**Table of mean nearest-neighbour distance and c-axis product of resistivity and mean free path: crystals that contain palladium**

Here are the mean nearest-neighbour distance and c-axis product of resistivity and mean free path of 16 crystals that contain palladium. None of these values is taken from experiment: each comes from my own PBE calculation in VASP 6.6.1.

```
crystal    structure  mean nearest-neighbour distance (Å)  c-axis product of resistivity and mean free path (×10⁻¹⁶ Ω m²)
TiPdGe        P4/nmm                                2.613                                                           25.83
VPd3          I4/mmm                                2.737                                                           16.81
CoPd            P3m1                                2.570                                                           13.94
FePdPt          P3m1                                2.641                                                           13.22
BaPd2As2      I4/mmm                                2.771                                                           13.13
PdIrGe        P4/nmm                                2.445                                                           13.05
CaPd2Si2      I4/mmm                                2.591                                                           11.74
InAuPd3Sn       P3m1                                2.751                                                           11.33
FePdRh2         P4mm                                2.653                                                           11.25
FeCoPd          I4mm                                2.488                                                           11.06
PdSb       NiAs type                                2.782                                                           10.78
Cu2PdSn        P-6m2                                2.523                                                            9.29
Ni2PdPt         P4mm                                2.541                                                            8.79
MnPd          P4/mmm                                2.712                                                            7.47
PdPt            R-3m                                2.784                                                            4.67
PdRh          P4/mmm                                2.744                                                            3.93
```

Knowing the c-axis product of resistivity and mean free path of a crystal in this table tells me little about its mean nearest-neighbour distance. In this table TiPdGe has the largest c-axis product of resistivity and mean free path, 25.83 ×10⁻¹⁶ Ω m², and PdRh the smallest, 3.93 ×10⁻¹⁶ Ω m².